## A look at density and volume per atom in crystals of space group Cm

The table below lists the density and volume per atom of 17 crystals of space group Cm, all calculated with PET-MAD-S 1.6 in UPET 0.3.1.

```
crystal	density (g/cm³)	volume per atom (Å³)
GeSnSb4Se8	5.34	29.1
Ga2SbN	6.15	18.6
Ga4Se2SI	4.54	27.2
AlIn4As5	5.25	27.3
Ge2Pb2TeSe3	6.48	29.6
AlGa3B2N6	5.10	9.3
Na2LiSc3N3Cl3	3.00	15.5
Ta3NbAs2P2	10.62	16.6
TiCu4GeSe6	5.44	21.6
ZrHfSi2C4	6.13	12.7
Zn3HgTe3Se	6.21	28.7
MgZn4Cd3Se3S5	4.56	23.2
TaNbP2	8.74	15.9
Al8Si3C3	2.53	15.8
Ge3Sb2Te3SeS2	5.17	28.9
In4As3P	5.35	27.7
HfTi2VSi8	5.33	14.3
```

In this table, volume per atom and density show no clear connection. A handy rule links these quantities. Density equals the mean atomic mass over the volume per atom, and if the mass is in u and the volume in Å³, a factor of 1.6605 converts the result to g/cm³. Ta3NbAs2P2 has the highest density in the table, at 10.62 g/cm³, and Al8Si3C3 the lowest, at 2.53 g/cm³.